**Selenium interstitials: calculated maximum shift of a host atom, gap between filled and empty levels and defect formation energy**

Below are calculated values of the maximum shift of a host atom, gap between filled and empty levels and defect formation energy for 11 selenium interstitials. The method is PBE+D3(BJ), and the program is VASP.

```
crystal    crystal structure                                                                      defect  max. shift of a host atom (Å)  gap between filled and empty levels (eV)  defect formation energy (eV)
Sn2SeS3                 C2/m                                           Se interstitial, cell of 25 atoms                          2.063                                      0.00                           1.7
W3Se2S4                 P3m1                                           Se interstitial, cell of 37 atoms                          1.704                                      0.35                           3.2
WSe2                P6_3/mmc                                           Se interstitial, cell of 25 atoms                          1.700                                      0.46                           4.7
Mo2SeS3                P-3m1                                           Se interstitial, cell of 37 atoms                          1.580                                      0.00                           2.2
HfSn2Se6                C2/m                                           Se interstitial, cell of 28 atoms                          1.450                                      0.18                           0.9
Sb2Se3                  R-3m                                           Se interstitial, cell of 36 atoms                          1.166                                      0.07                           2.2
WMoSe2S2               P-6m2                                           Se interstitial, cell of 25 atoms                          0.975                                      0.00                           3.7
SiSnSe2S2                 Pm                                           Se interstitial, cell of 25 atoms                          0.706                                      0.43                           1.0
SnSeS                 P2_1/m  Se interstitial, +1.6% biaxial strain in the (100) plane, cell of 25 atoms                          0.518                                      0.57                           1.2
W5Se4S6                   Cm                                           Se interstitial, cell of 31 atoms                          0.456                                      0.87                           3.9
MoSe2               P6_3/mmc                                           Se interstitial, cell of 25 atoms                          0.309                                      0.00                           3.9
```

At the top of the range in maximum shift of a host atom stands the Se interstitial in Sn2SeS3, with 2.063 Å. At the bottom stands the Se interstitial in MoSe2, with 0.309 Å. The gap between filled and empty levels does not follow the maximum shift of a host atom in any clear way in this table. The pure elements serve as the source and sink of atoms. The defects themselves are neutral.